The table lists the net spin moment per atom, surface energy and density of states near the Fermi level of 16 films that contain palladium, calculated with PBEsol in Quantum ESPRESSO.

| crystal | crystal structure | film | net moment per atom (μB) | surface energy (J/m²) | DOS within 0.2 eV of the Fermi level (states/eV per atom) |
|---|---|---|---|---|---|
| CoNiPd(11-20) | P3m1 | 5.2 Å | 1.0 | 2.2 | 1.203 |
| Co3Pd(110) | Pmmm | 6.2 Å | 1.5 | 2.1 | 1.111 |
| Ni5Pd2(100) | C2/m | 4.0 Å | 0.7 | 2.4 | 2.113 |
| CoNiPd2(110) | Pmmm | 4.3 Å | 0.8 | 1.9 | 1.511 |
| Fe2PdRu(110) | P4/mmm | 8.4 Å | 1.8 | 2.2 | 1.365 |
| MnCoNiPd(110) | Pmm2 | 8.5 Å | 1.6 | 2.0 | 0.940 |
| NiPd3(001) | C2/c | 8.8 Å | 0.5 | 1.7 | 1.656 |
| Ni2Pd(001) | C2/c | 8.4 Å | 0.6 | 1.9 | 1.653 |
| CoNiPdPt(110) | P4mm | 3.8 Å | 0.9 | 2.3 | 1.566 |
| Ni4Pd(100) | C2/m | 10.8 Å | 0.6 | 2.3 | 1.676 |
| FeNi4Pd2(100) | C2/m | 12.7 Å | 0.9 | 2.2 | 1.322 |
| MnPdGe(10-10) | P-62m | 4.1 Å | 1.3 | 1.5 | 0.591 |
| CoPd(001) | C2/m | 4.4 Å | 1.2 | 2.1 | 1.253 |
| MnPd(110) | CsCl type | 4.3 Å | 2.3 | 1.6 | 0.485 |
| VPd3(100) | I4/mmm | 3.8 Å | 0.4 | 2.1 | 1.177 |
| Mn3AuPd2(010) | Cmmm | 6.0 Å | 2.3 | 1.7 | 0.594 |

Crystals that contain manganese (4 in the table) average 1.9 μB in net spin moment per atom, the remaining ones 0.9 μB. The density of states near the Fermi level mostly falls as the net spin moment per atom rises, being lower in crystals whose net spin moment per atom is larger. Against this, CoNiPdPt(110) has a larger net spin moment per atom than VPd3(100) (0.9 μB against 0.4 μB) but a higher density of states near the Fermi level (1.566 states/eV per atom against 1.177 states/eV per atom).